Calculated band gaps for crystals of four elements

Collected here are 9 crystals of four elements together with their band gaps, as calculated in VASP with G0W0@PBEsol. All structures had been relaxed with PBEsol before the properties were calculated with a different method. The column with the mean atomic mass comes from the formula of each crystal, not from the calculations.

| crystal | band gap (eV) | mean atomic mass (u) |
|---|---|---|
| Y2ScInN4 (P2/m) | 1.53 | 49 |
| CaZnC2O6 (R-3) | 6.84 | 23 |
| YAl2GaN4 (P-42m) | 2.97 | 34 |
| Li2TiMoO6 (R3) | 4.05 | 25 |
| AlGa2InSb4 (Pm) | 0.78 | 96 |
| Ba2ZnMoO6 (Fm-3m) | 3.66 | 53 |
| AlGa2SbAs2 (Imm2) | 1.18 | 73 |
| Cs2InAgF6 (Fm-3m) | 4.69 | 60 |
| MgZnCdO3 (P3m1) | 2.40 | 42 |

The band gap and the mean atomic mass largely run against each other: a larger band gap usually comes with a lower mean atomic mass. Cs2InAgF6 and YAl2GaN4 provide a counterexample. The band gap of Cs2InAgF6 is larger (4.69 eV against 2.97 eV), but the mean atomic mass of Cs2InAgF6 is higher (60 u against 34 u). Among these crystals, AlGa2InSb4 has the smallest band gap, 0.78 eV, and CaZnC2O6 the largest, 6.84 eV.